Computed density of states near the Fermi level and change in volume per atom of point defects in crystals that contain iridium

The table below lists density of states near the Fermi level and change in volume per atom for 9 point defects in crystals that contain iridium, all calculated with r2SCAN in the unnamed plane-wave code.

```
crystal	crystal structure	defect	DOS within 0.4 eV of the Fermi level (states/eV per atom)	change in volume (%)
Ti3IrSi4	Pm	Ag-doped, cell of 32 atoms	0.515	1.57
ZrHf4Ti2IrSi8	Pm	Al-doped, cell of 32 atoms	0.394	0.55
IrGe4	P3_121	As-doped, cell of 30 atoms	0.190	-0.02
IrWO5	Amm2	Mo-doped, cell of 28 atoms	0.266	-0.05
AlIr	CsCl type	6.25% Pb	0.491	2.87
HfTiIr2Si4	Pm	6.25% Zn, +2% biaxial strain in the (001) plane	0.448	0.37
Ir3S8	R-3	N-doped, cell of 33 atoms	0.208	-2.18
IrO2	P4_2/mnm	As-doped, cell of 24 atoms	0.461	5.62
Al4CuIr	R-3m	Fe-doped, cell of 24 atoms	0.384	-1.30
```

- For density of states near the Fermi level, the range runs from 0.190 states/eV per atom for As-doped IrGe4 up to 0.515 states/eV per atom for Ag-doped Ti3IrSi4.
- Sorting by density of states near the Fermi level mostly sorts by change in volume per atom as well: crystals with a higher density of states near the Fermi level generally show a larger change in volume per atom.
- Ag-doped Ti3IrSi4 and As-doped IrO2 are a case where it does not hold. Ag-doped Ti3IrSi4 has 0.515 states/eV per atom for density of states near the Fermi level and As-doped IrO2 has 0.461 states/eV per atom, yet the change in volume per atom of Ag-doped Ti3IrSi4 is smaller, at 1.57 % against 5.62 %.
- A further case is Fe-doped Al4CuIr. With 0.384 states/eV per atom, it has the higher density of states near the Fermi level compared with 0.190 states/eV per atom for As-doped IrGe4, yet its change in volume per atom of −1.30 % is smaller than the −0.02 % found for As-doped IrGe4.
- Crystals that contain titanium (3 of them) average 0.452 states/eV per atom in density of states near the Fermi level, compared with 0.333 states/eV per atom for the remainder.